This page gives calculated maximum gap near the Fermi level and maximum atomic spin moment for 6 point defects in crystals that contain potassium. The calculations were done in the unnamed code at the r2SCAN+rVV10 level. The structures used here come from an earlier relaxation with r2SCAN.

| crystal | crystal structure | defect | max. gap near the Fermi level (eV) | max. spin moment of an atom (μB) |
|---|---|---|---|---|
| KBiS2 | R-3m | Bi-on-S antisite, cell of 28 atoms | 1.2 | 0.24 |
| K2BrClO6 | R3m | Cl vacancy, cell of 69 atoms | 2.1 | 0.30 |
| KPd2O3 | R-3m | Ba-doped, cell of 48 atoms | 0.4 | 0.50 |
| KAuS | Cmcm | N-doped, cell of 24 atoms | 1.2 | 0.56 |
| K2NbSbO6 | Pmm2 | Sb vacancy, cell of 39 atoms | 1.5 | 0.73 |
| KFeSe2 | C2/c | Ni-doped, cell of 32 atoms | 0.6 | 3.33 |

Sorting by maximum atomic spin moment does not bring the maximum gap near the Fermi level into any recognisable order. Of all crystals in the table, the Cl vacancy in K2BrClO6 has the largest maximum gap near the Fermi level (2.1 eV) and Ba-doped KPd2O3 the smallest maximum gap near the Fermi level (0.4 eV).